# Crystals that contain sodium: mean nearest-neighbour distance and effective electron mass

The mean nearest-neighbour distance and effective electron mass given here for 12 crystals that contain sodium are computed values. They come from PBEsol calculations carried out with the unnamed plane-wave code. The mean atomic mass is not a calculated result. It follows directly from the chemical formula. The calculations do not establish that each crystal can be made. Some of the crystals exist only on paper.

```json
[
  {"crystal": "Na3PO4", "structure": "Pnma", "mean nearest-neighbour distance (Å)": 1.81, "electron mass (mₑ)": 0.5, "mean atomic mass (u)": 20},
  {"crystal": "NaLiO2", "structure": "P3m1", "mean nearest-neighbour distance (Å)": 1.89, "electron mass (mₑ)": 0.7, "mean atomic mass (u)": 15},
  {"crystal": "NaLiTaNbO6", "structure": "R3", "mean nearest-neighbour distance (Å)": 1.97, "electron mass (mₑ)": 1.1, "mean atomic mass (u)": 40},
  {"crystal": "Na2GeO2", "structure": "P2_12_12_1", "mean nearest-neighbour distance (Å)": 2.03, "electron mass (mₑ)": 1.4, "mean atomic mass (u)": 30},
  {"crystal": "NaAuO", "structure": "Cmme", "mean nearest-neighbour distance (Å)": 2.06, "electron mass (mₑ)": 0.9, "mean atomic mass (u)": 79},
  {"crystal": "KNaSb2O6", "structure": "R3", "mean nearest-neighbour distance (Å)": 2.09, "electron mass (mₑ)": 0.4, "mean atomic mass (u)": 40},
  {"crystal": "KNaMnF4", "structure": "I4mm", "mean nearest-neighbour distance (Å)": 2.15, "electron mass (mₑ)": 0.6, "mean atomic mass (u)": 28},
  {"crystal": "Na4PbO4", "structure": "P-1", "mean nearest-neighbour distance (Å)": 2.18, "electron mass (mₑ)": 0.4, "mean atomic mass (u)": 40},
  {"crystal": "Na3LiH4", "structure": "Pm-3m", "mean nearest-neighbour distance (Å)": 2.32, "electron mass (mₑ)": 0.6, "mean atomic mass (u)": 10},
  {"crystal": "NaZnP", "structure": "P6_3mc", "mean nearest-neighbour distance (Å)": 2.49, "electron mass (mₑ)": 0.1, "mean atomic mass (u)": 40},
  {"crystal": "K2Na2I2O", "structure": "I4/mmm", "mean nearest-neighbour distance (Å)": 2.58, "electron mass (mₑ)": 0.3, "mean atomic mass (u)": 56},
  {"crystal": "NaAgTe", "structure": "P4/nmm", "mean nearest-neighbour distance (Å)": 2.98, "electron mass (mₑ)": 0.1, "mean atomic mass (u)": 86}
]
```

8 crystals in the table contain oxygen. Their mean effective electron mass is 0.7 mₑ. The remaining crystals average 0.3 mₑ. The mean nearest-neighbour distance generally decreases with increasing effective electron mass. This holds for most, though not necessarily all, of the crystals. Compare NaAuO with Na3PO4. The effective electron mass is 0.9 mₑ for NaAuO and 0.5 mₑ for Na3PO4. The mean nearest-neighbour distance, however, is 2.06 Å for NaAuO and 1.81 Å for Na3PO4, so that of NaAuO is larger.